# Crystals of space group P6_3/mmc that contain nitrogen compared by formation energy and lattice parameter a

The table lists formation energy and lattice parameter a for 11 crystals of space group P6_3/mmc that contain nitrogen. All values were calculated with PBE in SIESTA.

```
crystal  formation energy (eV/atom)  a (Å)
Ta2NbN3                     −1.1670   2.93
TaMoN2                      −0.8584   2.89
ZrMoN2                      −1.1033   2.94
HfMo2N3                     −0.8738   2.93
WN                          −0.3818   2.86
WMo2N3                      −0.5416   2.86
RuMoN2                      −0.1269   2.89
CrWN2                       −0.5993   2.83
ScN                         −2.0792   3.73
LuN                         −1.8763   3.93
VMo2N3                      −0.8420   2.83
```

Of the crystals listed, 6 contain molybdenum. On average, their lattice parameter a is 2.89 Å. For the others it is 3.26 Å. The formation energy and the lattice parameter a tend to move in opposite directions. Crystals with a higher formation energy mostly have a smaller lattice parameter a. Compare RuMoN2 with VMo2N3. The formation energy of RuMoN2 is higher, at −0.1269 eV/atom against −0.8420 eV/atom. The lattice parameter a of RuMoN2 is larger, at 2.89 Å against 2.83 Å. This breaks the trend.